### Results for point defects in crystals that contain sulfur: distance to the site's neighbours and maximum gap near the Fermi level

For 15 point defects in crystals that contain sulfur, distance to the site's neighbours and maximum gap near the Fermi level were calculated with PBE using the unnamed plane-wave code. The results are given below.

| crystal | crystal structure | defect | mean distance to neighbours (Å) | max. gap near the Fermi level (eV) |
|---|---|---|---|---|
| Sb4Te4SeS | P1 | I-doped, cell of 30 atoms | 3.2905 | 0.53 |
| CdS | P6_3mc | I-doped, cell of 48 atoms | 3.0270 | 0.82 |
| Zn2Cd2SeS3 | P3m1 | Br-doped, cell of 32 atoms | 2.8160 | 0.56 |
| Al2HgS4 | P-42m | 12.5% Cl | 2.6972 | 0.66 |
| GaCuSeS | Cc | Cl-doped, +0.75% biaxial strain in the (001) plane, cell of 32 atoms | 2.6958 | 0.23 |
| ZnS | P6_3mc | 25% In | 2.6845 | 0.55 |
| TiSn3SeS7 | – | 16.7% Sb, sheet | 2.6062 | 0.26 |
| Sn3Se2S4 | – | Ga-doped, sheet, cell of 36 atoms | 2.5652 | 1.17 |
| HfPtSe2S2 | Imm2 | Al-doped, cell of 24 atoms | 2.5139 | 0.30 |
| MnS | Cmc2_1 | As-doped, cell of 32 atoms | 2.4747 | 0.73 |
| K2MnS2 | Ibam | 12.5% As | 2.4608 | 0.51 |
| Pt4Se7S | – | Fe-doped, sheet, cell of 24 atoms | 2.4308 | 0.47 |
| Zn7CdS8 | P3m1 | 4.17% P | 2.3342 | 1.51 |
| Ti4SN4O | Cm | Si-doped, cell of 30 atoms | 2.2352 | 0.43 |
| Al2CS | R3m | N-doped, −3.6% biaxial strain in the (0001) plane, cell of 28 atoms | 1.9450 | 0.90 |

In this set of crystals, distance to the site's neighbours shows no clear dependence on maximum gap near the Fermi level. Mean maximum gap near the Fermi level: 0.96 eV for the 3 crystals that contain cadmium, 0.56 eV for the remaining crystals.